### A table of band gaps for crystals that contain tellurium

Consider the 15 crystals that contain tellurium in the table below, whose band gaps have been obtained from TASK calculations run in GPAW. Before these calculations, the structures were relaxed with HSE06, a different method. Only the mean atomic mass does not stem from the calculations, since the formula already determines it.

| crystal | structure | mean atomic mass (u) | band gap (eV) |
|---|---|---|---|
| PbTe | rock salt | 167.40 | 1.67 |
| SnPbTeSe | Pm | 133.12 | 0.98 |
| CdTe | wurtzite | 120.00 | 1.96 |
| AlAuTe2 | I-42d | 119.79 | 1.37 |
| Ge3PbTe4 | Cm | 116.94 | 1.06 |
| Ba5TeSe4 | I4/m | 113.01 | 3.28 |
| Ga2Te5 | I4/m | 111.06 | 1.72 |
| ZnTe | wurtzite | 96.49 | 2.58 |
| Zn2AlCuTe4 | Aem2 | 91.46 | 1.99 |
| Zn2AlCuTe4 | Ama2 | 91.46 | 1.77 |
| Al2Ag2TeSe3 | C2 | 79.28 | 2.65 |
| MgTe | wurtzite | 75.95 | 4.87 |
| AlGaTeS2 | Imm2 | 57.69 | 2.95 |
| AlGaTeS2 | Pmm2 | 57.69 | 3.23 |
| SrMnTeO6 | P312 | 40.68 | 2.39 |

- The band gap ranges from 0.98 eV for SnPbTeSe up to 4.87 eV for MgTe.
- If we order the crystals by mean atomic mass, the band gap mostly decreases along the list, so a higher mean atomic mass tends to come with a smaller band gap.
- One exception is Ba5TeSe4 compared with SrMnTeO6. Its mean atomic mass of 113.01 u exceeds the 40.68 u of SrMnTeO6, while its band gap of 3.28 eV is larger than the 2.39 eV of SrMnTeO6.
- Among the crystals, 3 contain lead. Their mean band gap is 1.24 eV, against 2.56 eV for the others.
- The crystals Ba5TeSe4 and Ga2Te5 have nearly the same mean atomic mass, 113.01 u and 111.06 u, yet their band gap differs clearly: 3.28 eV against 1.72 eV.